### Crystals of two elements and their volume per atom, Poisson's ratio and transverse speed of sound

For 12 crystals of two elements, the table gives volume per atom, Poisson's ratio and transverse speed of sound. The values come from optB86b-vdW calculations run in VASP.

| crystal | structure | volume per atom (Å³) | Poisson's ratio | transverse speed of sound (km/s) |
|---|---|---|---|---|
| AlN | rock salt | 8.3 | 0.168 | 7.39 |
| SiGe | zinc blende | 22.0 | 0.214 | 3.76 |
| LiZn | Fd-3m | 14.4 | 0.246 | 2.54 |
| AlIr7 | Fm-3m | 14.3 | 0.253 | 3.14 |
| Al2Cu | antifluorite | 15.9 | 0.259 | 3.71 |
| AlP | zinc blende | 20.7 | 0.267 | 4.49 |
| CrN | I4/mmm | 8.7 | 0.269 | 4.82 |
| ScIn3 | Cu3Au type | 22.7 | 0.325 | 1.84 |
| ThBi | CsCl type | 30.0 | 0.330 | 1.58 |
| FePt3 | Cu3Au type | 14.7 | 0.345 | 2.14 |
| CdTe | zinc blende | 35.2 | 0.354 | 1.49 |
| Al2Ru | antifluorite | 16.6 | 0.359 | 2.80 |

Of all entries, CdTe has the largest volume per atom (35.2 Å³) and AlN the smallest (8.3 Å³). On the whole, volume per atom runs against transverse speed of sound: where the transverse speed of sound is higher, the volume per atom tends to be smaller.

SiGe and LiZn go against this: SiGe has the higher transverse speed of sound of the two (3.76 km/s against 2.54 km/s), yet its volume per atom is larger, 22.0 Å³ against 14.4 Å³. Another case runs against the tendency. The transverse speed of sound of AlP (4.49 km/s) is higher than that of AlIr7 (3.14 km/s), whereas the volume per atom of AlP (20.7 Å³) is larger than the volume per atom of AlIr7 (14.3 Å³).